# A look at density, mean nearest-neighbour distance and formation energy across crystals of space group Pa-3 that contain tellurium

We calculated density, mean nearest-neighbour distance and formation energy for 8 crystals of space group Pa-3 that contain tellurium with rev-vdW-DF2, using VASP 6.6.1, and put the results in the table below. The mean atomic mass follows directly from the chemical formula, so no calculation was needed for it.

```
crystal  density (g/cm³)  mean nearest-neighbour distance (Å)  formation energy (eV/atom)  mean atomic mass (u)
TiTe2               6.37                               2.8013                       -0.47                 101.0
MoTe2               7.67                               2.7765                        0.12                 117.0
PdTe2               8.16                               2.7487                       -0.29                 120.5
MnTe2               7.17                               2.7162                       -0.10                 103.4
CrTe2               7.16                               2.7108                       -0.10                 102.4
ReTe2              10.49                               2.6938                        0.25                 147.1
CoTe2               8.42                               2.5868                       -0.20                 104.7
FeTe2               8.45                               2.5801                       -0.19                 103.7
```

The largest mean nearest-neighbour distance in the table belongs to TiTe2, at 2.8013 Å, and the smallest to FeTe2, at 2.5801 Å. Crystals with a higher density mostly have a smaller mean nearest-neighbour distance. MoTe2 and CrTe2 don't follow the trend. The density of MoTe2 is 7.67 g/cm³, that of CrTe2 7.16 g/cm³, yet MoTe2 has the larger mean nearest-neighbour distance: 2.7765 Å against 2.7108 Å.